# Computed values for crystals with the Heusler structure: elastic constant C12 and mean nearest-neighbour distance

The table summarizes MACE-MPA-0 results from MACE 0.3.16 for the elastic constant C12 and mean nearest-neighbour distance of 7 crystals with the Heusler structure.

```
crystal  C12 (GPa)  mean nearest-neighbour distance (Å)
FeNi2Ir        244                                2.530
Al2CuIr        183                                2.593
MnNi2Sn        138                                2.627
Ni2MoSn        214                                2.642
TiZn2Pt        136                                2.674
MnAg2Sn         78                                2.899
CsNa2P          15                                3.275
```

Of all entries, CsNa2P shows the largest mean nearest-neighbour distance, 3.275 Å, and FeNi2Ir the smallest, 2.530 Å. Looking down the table, the crystals with a higher elastic constant C12 mostly show a smaller mean nearest-neighbour distance. Ni2MoSn does not fit this tendency: its elastic constant C12 is higher than that of Al2CuIr (214 GPa against 183 GPa), yet its mean nearest-neighbour distance is larger (2.642 Å against 2.593 Å).